# Shear modulus, maximum zone-centre phonon frequency without LO shift, density and elastic constant C11: results for crystals of four elements

For 9 crystals of four elements, shear modulus, maximum zone-centre phonon frequency without LO shift, density and elastic constant C11 were calculated with PET-MAD-S 1.6 using UPET 0.3.1. The results are listed below.

```
crystal	structure	shear modulus (GPa)	max. phonon at Γ, no LO shift (cm⁻¹)	density (g/cm³)	C11 (GPa)
NaSr2CBr	P4mm	13.90	337	3.26	62.9
AlGa2PN2	P3m1	72.04	744	4.57	229.3
ZnCdSi2As4	I-4	38.76	385	4.87	103.1
Ga3InSb2N2	R3m	22.40	608	6.04	89.0
GeBi2Te2Se2	R3m	11.77	173	7.42	52.4
ZrHfN2F2	P-4m2	72.90	671	8.13	319.0
Hf3TiAl2C2	P3m1	113.35	621	8.71	294.1
ZrTaNb2N4	R3m	99.15	567	9.56	357.9
TaNbCN	P4/mmm	117.41	520	11.32	384.9
```

At the top of the shear modulus range is TaNbCN with 117.41 GPa. At the bottom is GeBi2Te2Se2 with 11.77 GPa. Elastic constant C11 and shear modulus tend to rise together: where elastic constant C11 is higher, shear modulus is usually higher. The tendency does not hold for ZrHfN2F2 and Hf3TiAl2C2. With elastic constant C11 values of 319.0 GPa and 294.1 GPa, the shear modulus of ZrHfN2F2 is lower: 72.90 GPa against 113.35 GPa.